Using r2SCAN in the unnamed code, we computed the mean nearest-neighbour distance, elastic constant C13 and density of 12 crystals of space group P4/mmm that contain nitrogen. The table summarizes what came out.

```
crystal	mean nearest-neighbour distance (Å)	C13 (GPa)	density (g/cm³)
Sc2InN3	2.2489	126.54	5.8
HfTiCN	2.2144	112.15	9.5
MgZr2BrN3	2.2391	50.57	5.4
Y2Sc5InN8	2.2871	114.54	5.3
TiAlN2	2.0684	166.10	4.7
Y2Sc5GaN8	2.2207	119.31	5.0
Y2Sc5AlN8	2.1985	114.74	4.7
Sc3GaN4	2.1670	132.91	4.9
ScGaN2	2.1881	139.61	5.6
Li5ZrAs2N	2.2511	17.17	3.5
Zr2HfTiN4	2.2505	113.64	8.5
YScN2	2.3549	95.13	5.1
```

In most rows, a larger mean nearest-neighbour distance is paired with a lower elastic constant C13. Treat this as a tendency, not a rule. When Y2Sc5InN8 and MgZr2BrN3 are compared, the tendency is reversed: Y2Sc5InN8 has the larger mean nearest-neighbour distance, 2.2871 Å against 2.2391 Å, yet its elastic constant C13 is higher, 114.54 GPa against 50.57 GPa. MgZr2BrN3 and Zr2HfTiN4 have nearly the same mean nearest-neighbour distance (2.2391 Å and 2.2505 Å), but clearly different elastic constant C13: 50.57 GPa against 113.64 GPa.